## Crystals of four elements, with computed maximum zone-centre phonon frequency without LO shift and density

Calculations with MACE-MPA-0 in MACE were carried out for 16 crystals of four elements, and the resulting maximum zone-centre phonon frequency without LO shift and density are tabulated below.

| crystal | structure | max. phonon at Γ, no LO shift (cm⁻¹) | density (g/cm³) |
|---|---|---|---|
| Zr3SiGe2O12 | P2 | 942.26 | 2.989 |
| TaBiP4O10 | Pc | 919.25 | 4.542 |
| Ca2ZrSnO6 | Fm-3m | 824.19 | 4.602 |
| YScGa2O6 | P2_1/c | 666.31 | 5.040 |
| Mg2ZrPbO6 | Fm-3m | 834.85 | 5.126 |
| SrCuBiS3 | Cmcm | 279.91 | 5.390 |
| BaSrZr2O6 | Imm2 | 741.06 | 5.603 |
| Sr3Zr2HfO9 | P-3m1 | 806.39 | 5.829 |
| CaHfAl2O6 | R32 | 776.82 | 6.074 |
| Ba4Zr5PbO15 | Cmmm | 737.15 | 6.297 |
| ZnCdSnO4 | Pmma | 635.44 | 6.391 |
| YGaInN3 | C2/m | 612.56 | 6.858 |
| Fe3Ni3AsP2 | Pm | 370.55 | 7.751 |
| TaW2Si5Ge | Cm | 372.09 | 9.995 |
| Cu2Ag3AuSn2 | R3m | 145.84 | 10.269 |
| TaNbWC3 | Imm2 | 568.12 | 12.354 |

If the crystals are compared pairwise, the one with the higher density mostly has the lower maximum zone-centre phonon frequency without LO shift. Exceptions do occur. For ZnCdSnO4, a density of 6.391 g/cm³ is found together with a maximum zone-centre phonon frequency without LO shift of 635.44 cm⁻¹, and for SrCuBiS3, a density of 5.390 g/cm³ together with a maximum zone-centre phonon frequency without LO shift of 279.91 cm⁻¹. Thus ZnCdSnO4 has the higher density, but its maximum zone-centre phonon frequency without LO shift is higher.